The table lists the calculated maximum gap near the Fermi level and defect formation energy of 12 point defects in crystals that contain zinc, obtained at the PBE level with GPAW.

```
crystal	crystal structure	defect	max. gap near the Fermi level (eV)	defect formation energy (eV)
Zn4TeSe2S	P3m1	Se interstitial, cell of 33 atoms	0.55	1.9
ZnGeP2	I-42d	P-on-Ge antisite, cell of 32 atoms	0.70	1.3
Zn2GeSnO6	R3	Ge-on-Zn antisite (site 1 of 2), cell of 40 atoms	0.70	1.9
CdZnS2	Pm	Zn-on-S antisite (site 5 of 6), cell of 24 atoms	0.95	4.0
Zn2Cd3SeS4	R3m	Zn vacancy (next to 3 S and 1 Se), cell of 29 atoms	0.97	3.5
Zn3Cd2SeS4	R3m	Zn-on-Cd antisite (site 2 of 2), cell of 30 atoms	1.18	-0.4
Zn4TeSeS2	Pm	Zn vacancy (site 2 of 4), cell of 31 atoms	1.26	2.8
MgZnO2	Cm	Cu interstitial, cell of 33 atoms	1.26	3.7
Mg3Zn2CdO6	Cm	Cd-on-Zn antisite (site 1 of 2), cell of 36 atoms	1.31	0.9
MgZn2O3	P3m1	O vacancy (next to 4 Zn), +0.75% biaxial strain in the (0001) plane, cell of 23 atoms	1.70	3.8
ZnAl2Se4	I-4	Zn-on-Al antisite (site 2 of 2), cell of 35 atoms	2.08	1.8
ZnAl2O4	spinel	Al-on-Zn antisite, cell of 28 atoms	3.79	-0.2
```

Knowing the maximum gap near the Fermi level of a crystal here said little about its defect formation energy. No crystal in the table exceeded the maximum gap near the Fermi level of the Al-on-Zn antisite in ZnAl2O4, which came to 3.79 eV, and none fell below the 0.55 eV of the Se interstitial in Zn4TeSe2S. The energies given were for neutral defects, measured against the pure elements as the source and sink of atoms.